Computed gap between filled and empty levels and substitution energy for a set of lutetium-doped crystals that contain oxygen

The gap between filled and empty levels and substitution energy shown for these 7 lutetium-doped crystals that contain oxygen are calculated values, obtained with r2SCAN in the unnamed plane-wave code.

```json
[
  {"crystal": "Y2O3", "crystal structure": "C2/m", "defect": "Lu-doped, cell of 30 atoms", "gap between filled and empty levels (eV)": 4.57, "substitution energy (eV)": 0.115},
  {"crystal": "La2O3", "crystal structure": "Ia-3", "defect": "Lu-doped, cell of 40 atoms", "gap between filled and empty levels (eV)": 3.66, "substitution energy (eV)": -0.090},
  {"crystal": "SrSc2O4", "crystal structure": "Cmcm", "defect": "Lu-doped, cell of 42 atoms", "gap between filled and empty levels (eV)": 3.27, "substitution energy (eV)": 0.163},
  {"crystal": "CaWO4", "crystal structure": "I4_1/a", "defect": "Lu-doped, cell of 24 atoms", "gap between filled and empty levels (eV)": 0.02, "substitution energy (eV)": 0.365},
  {"crystal": "SrTiO3", "crystal structure": "cubic perovskite", "defect": "Lu-doped, cell of 40 atoms", "gap between filled and empty levels (eV)": 0.00, "substitution energy (eV)": 2.928},
  {"crystal": "BaTiO3", "crystal structure": "R3m", "defect": "Lu-doped, cell of 45 atoms", "gap between filled and empty levels (eV)": 0.00, "substitution energy (eV)": 0.209},
  {"crystal": "PbTiO3", "crystal structure": "P4mm", "defect": "Lu-doped, cell of 40 atoms", "gap between filled and empty levels (eV)": 0.00, "substitution energy (eV)": 1.554}
]
```

At the top stands Lu-doped SrTiO3, whose substitution energy of 2.928 eV is the highest in the table. At the other end lies Lu-doped La2O3, at -0.090 eV. Crystals with a higher substitution energy tend to have a smaller gap between filled and empty levels. One pair that goes against it is Lu-doped Y2O3 and Lu-doped La2O3. Although Lu-doped Y2O3 has the higher substitution energy, 0.115 eV compared with -0.090 eV, its gap between filled and empty levels of 4.57 eV is larger than the 3.66 eV of Lu-doped La2O3. Those that contain titanium, 3 in all, reach a mean substitution energy of 1.564 eV, while the remaining crystals average 0.138 eV.